# Crystals of space group Pm-3n: lattice parameter a and phonon-limited resistivity at 300 K

The table lists the lattice parameter a and phonon-limited resistivity at 300 K of 12 crystals of space group Pm-3n. All values were calculated with r2SCAN in the unnamed code.

| crystal | a (Å) | resistivity from phonons at 300 K (μΩ cm) |
|---|---|---|
| Ta | 5.29 | 82.6 |
| Nb3Ir | 5.15 | 30.0 |
| Nb3Rh | 5.15 | 31.3 |
| Nb3Os | 5.15 | 24.7 |
| Ta3Ir | 5.14 | 17.4 |
| Ta3Rh | 5.14 | 21.7 |
| Ti3Pd | 5.04 | 82.3 |
| Ti3Pt | 5.02 | 91.2 |
| Mo3Si | 4.88 | 13.2 |
| NiMo3 | 4.86 | 57.2 |
| V3Ni | 4.64 | 105.3 |
| V3Co | 4.62 | 22.4 |

Ta has the largest lattice parameter a in the table, 5.29 Å. V3Co has the smallest lattice parameter a, 4.62 Å. The lattice parameter a does not follow the phonon-limited resistivity at 300 K in any clear way in these data. For the 3 crystals that contain tantalum, the lattice parameter a averages 5.19 Å. For the remaining crystals it averages 4.95 Å.